The table below lists the calculated mean nearest-neighbour distance, surface energy and band gap of 10 films that contain tellurium. All values were obtained with PBEsol in the unnamed code.

| crystal | crystal structure | film | mean nearest-neighbour distance (Å) | surface energy (J/m²) | band gap (eV) |
|---|---|---|---|---|---|
| TaTeS(001) | I-4m2 | 10.4 Å | 2.5347 | 0.41 | 0.0 |
| SnTeSe(11-20) | P3m1 | 8.3 Å | 2.6886 | 0.36 | 0.0 |
| PdTe2(111) | Pa-3 | 11.4 Å | 2.6566 | 0.61 | 0.0 |
| La3PTe2(110) | I4/mmm | 12.7 Å | 2.9450 | 0.50 | 0.0 |
| ZnInAsTe(11-20) | R3m | 6.4 Å | 2.5158 | 0.48 | 0.7 |
| CdHgTeS(11-20) | R3m | 6.5 Å | 2.5589 | 0.23 | 1.0 |
| CdTe(110) | zinc blende | 16.1 Å | 2.7816 | 0.27 | 1.1 |
| MgTe(10-10) | NiAs type | 7.2 Å | 2.9039 | 0.47 | 1.6 |
| Mg2Cd3Te3Se2(010) | Cm | 6.7 Å | 2.6257 | 0.37 | 1.8 |
| ZnCdTe2(010) | Cm | 4.4 Å | 2.6082 | 0.24 | 2.2 |

Knowing the mean nearest-neighbour distance of one of these crystals says little about its surface energy.